We calculated the density and mean nearest-neighbour distance of 8 crystals that contain ruthenium. The method was MS2, and the program was VASP. Note one point about the mean atomic mass. It is taken from the formula, not calculated.

```
crystal,structure,mean atomic mass (u),density (g/cm³),mean nearest-neighbour distance (Å)
RhRu,P4/mmm,102,12.485,2.662
RuTe2,Pa-3,119,9.104,2.642
Ru11Mo,Pmm2,101,12.476,2.623
Ti2AlRu3,P4/mmm,71,8.456,2.616
SrRuS3,cubic perovskite,57,4.471,2.561
Ti2TaRuSi4,Pmmm,61,7.080,2.511
RuAs2,Pnnm,84,8.404,2.444
Co2NiRuSi8,C2/m,42,5.277,2.305
```

Of all crystals here, RhRu has the highest density. Its value is 12.485 g/cm³. The lowest density belongs to SrRuS3, with 4.471 g/cm³. Crystals with a higher density mostly have a higher mean atomic mass as well. There are exceptions.

Among the departures from this tendency is RhRu. Its density of 12.485 g/cm³ exceeds the 9.104 g/cm³ of RuTe2, whereas its mean atomic mass (102 u) is lower than the 119 u found for RuTe2. Compared with RhRu, the crystal RuTe2 has heavier atoms. It is still less dense. The whole reason lies in the volume per atom, which is 21.66 Å³ for RuTe2 and only 13.56 Å³ for RhRu. Density is the mean atomic mass divided by that volume.